# Calculated densities of states near the Fermi level for crystals of space group P-6m2

For 10 crystals of space group P-6m2 I calculated the densities of states near the Fermi level with rev-vdW-DF2, using VASP 6.6.1, and collected the results in the table below. Before these calculations, the structures had been relaxed with a different method, PBE+D3(BJ). The mean atomic mass is listed for reference. It is fixed by the composition, not computed.

| crystal | DOS within 0.2 eV of the Fermi level (states/eV per atom) | mean atomic mass (u) |
|---|---|---|
| VMoS4 | 0.36 | 45.86 |
| NbPI | 0.96 | 83.59 |
| NbMoS4 | 0.43 | 52.85 |
| NbPF | 0.42 | 47.63 |
| NbBiAs2Cl2 | 0.55 | 87.11 |
| NbReTe2S2 | 0.56 | 99.74 |
| NbPBr | 0.45 | 67.93 |
| VBiAs2Cl2 | 0.80 | 80.11 |
| NbPCl | 0.48 | 53.11 |
| TaReTe2S2 | 0.60 | 114.41 |

Mean atomic mass and density of states near the Fermi level broadly move in the same direction in this set: a higher mean atomic mass tends to come with a higher density of states near the Fermi level. NbBiAs2Cl2 and VBiAs2Cl2 go against the trend. The mean atomic mass is higher for NbBiAs2Cl2 (87.11 u versus 80.11 u), but the density of states near the Fermi level of NbBiAs2Cl2 (0.55 states/eV per atom) is lower than that of VBiAs2Cl2 (0.80 states/eV per atom). Take NbPF 0.42 states/eV per atom, NbPCl 0.48 states/eV per atom, NbPBr 0.45 states/eV per atom, NbPI 0.96 states/eV per atom. Only one element changes, moving down the periodic table, yet the density of states near the Fermi level goes up at some steps and down at others.